Crystals with the half-Heusler structure: lattice parameter a and isotopically pure lattice thermal conductivity at 300 K

The table lists the lattice parameter a and isotopically pure lattice thermal conductivity at 300 K of 11 crystals with the half-Heusler structure. We calculate all values with PET-OMat-S+D3(BJ) in UPET.

```
crystal  a (Å)  lattice thermal conductivity at 300 K, single isotopes (W/(m K))
ScAuSn   6.430                                                             10.19
LiMgP    5.900                                                             12.44
TiCoAs   5.539                                                             32.48
TiCoBi   5.957                                                             32.69
NbFeSb   5.897                                                             30.35
ScAuSi   6.123                                                             11.15
ScNiSb   6.027                                                             16.35
TiCoSb   5.819                                                             27.30
VFeSb    5.721                                                             24.91
LiCdP    6.025                                                              6.54
ScAuGe   6.209                                                             13.07
```

Of all the crystals here, ScAuSn shows the largest lattice parameter a, at 6.430 Å, while TiCoAs shows the smallest lattice parameter a, at 5.539 Å. As a rule, the table shows a lower isotopically pure lattice thermal conductivity at 300 K for crystals whose lattice parameter a is larger. TiCoBi does not follow this trend. Its lattice parameter a is larger than that of VFeSb (5.957 Å against 5.721 Å), but its isotopically pure lattice thermal conductivity at 300 K is higher (32.69 W/(m K) against 24.91 W/(m K)).